**Density of states near the Fermi level and mean nearest-neighbour distance calculated for films with (100) faces that contain tungsten**

Using VASP, the density of states near the Fermi level and mean nearest-neighbour distance were calculated at the PBEsol level for 7 films with (100) faces that contain tungsten, and the values are summarised in the following table.

\begin{tabular}{lrrrr}
\hline
crystal & crystal structure & film & DOS within 0.2 eV of the Fermi level (states/eV per atom) & mean nearest-neighbour distance (Å) \\
\hline
TiW2(100) & Fmmm & 6.3 Å & 1.268 & 2.602 \\
TiW4(100) & C2/m & 6.4 Å & 1.202 & 2.587 \\
RhW(100) & Pmma & 8.8 Å & 0.855 & 2.606 \\
HfNi4W(100) & C2/m & 15.6 Å & 0.635 & 2.506 \\
CoW2B2(100) & Immm & 7.9 Å & 0.631 & 2.055 \\
WMoB2(100) & I-4m2 & 6.2 Å & 0.606 & 2.042 \\
WSiGe(100) & – & 8 Å, Ge at the surface & 0.547 & 2.578 \\
\hline
\end{tabular}

A larger mean nearest-neighbour distance is, on the whole, accompanied by a higher density of states near the Fermi level. The comparison of WSiGe(100) with CoW2B2(100) runs counter to this trend. Although WSiGe(100) has the larger mean nearest-neighbour distance of the two (2.578 Å against 2.055 Å), its density of states near the Fermi level is lower (0.547 states/eV per atom against 0.631 states/eV per atom).